# Table of density and volume per atom for crystals that contain silicon

The table lists the density and volume per atom of 11 crystals that contain silicon, calculated with Tersoff in LAMMPS. The mean atomic mass follows from the chemical formula alone.

| crystal | density (g/cm³) | volume per atom (Å³) | mean atomic mass (u) |
|---|---|---|---|
| SiGe3 (Pmn2_1) | 4.65 | 21.94 | 61.5 |
| Si5Ge (C2/m) | 2.89 | 20.43 | 35.5 |
| SiO2 (P6_422) | 2.33 | 14.28 | 20.0 |
| Si7Ge (I-42m) | 2.75 | 20.33 | 33.7 |
| Si5C (P2/m) | 2.61 | 16.14 | 25.4 |
| Si5Ge (P-3m1) | 2.89 | 20.44 | 35.5 |
| Si15Ge (P3m1) | 2.54 | 20.18 | 30.9 |
| SiO2 (Cc) | 2.10 | 15.81 | 20.0 |
| SiGe9 (I-4m2) | 5.07 | 22.35 | 68.2 |
| SiO2 (P2_1) | 2.12 | 15.71 | 20.0 |
| SiGe (Pbcm) | 3.93 | 21.27 | 50.4 |

Most crystals with a higher mean atomic mass also show a larger volume per atom.